**Calculated volume per atom and density for crystals of space group I4/mcm**

For 17 crystals of space group I4/mcm, volume per atom and density were calculated with SevenNet-0, using SevenNet. The results are collected below. The mean atomic masses were not computed but derived from the formulas.

```
crystal  volume per atom (Å³)  mean atomic mass (u)  density (g/cm³)
SrSnO3                 13.762                 50.87             6.14
SnPbO3                 14.008                 74.78             8.86
PdGe2                  17.267                 83.89             8.07
Zr2Ni                  18.564                 80.38             7.19
Au2Sn                  21.939                170.88            12.93
CdPbS2                 23.447                 95.93             6.79
CdCuF4                 12.917                 41.99             5.40
PbTiO3                 12.521                 60.61             8.04
CaSnO3                 12.988                 41.36             5.29
MgSnO3                 12.209                 38.20             5.20
In5Bi3                 29.913                150.13             8.33
KAuF4                  18.600                 52.01             4.64
Na2Zn                  26.856                 37.12             2.30
In2Co                  19.118                 96.19             8.35
TiV4Si3                13.425                 41.99             5.19
In2Cu                  20.406                 97.73             7.95
AgAu2                  19.018                167.27            14.60
```

At 14.60 g/cm³, the density of AgAu2 is the highest in the table. At 2.30 g/cm³, that of Na2Zn is the lowest. For most crystals, the higher the mean atomic mass, the higher the density.

Compare In2Cu and SnPbO3. With 97.73 u, the mean atomic mass of In2Cu is higher than the 74.78 u of SnPbO3, yet its density, 7.95 g/cm³, is lower than 8.86 g/cm³. Density is mean atomic mass over volume per atom. For In2Cu, the volume per atom is 20.406 Å³, against 14.008 Å³ for SnPbO3. This is why In2Cu is the less dense of the two, even though its atoms are heavier.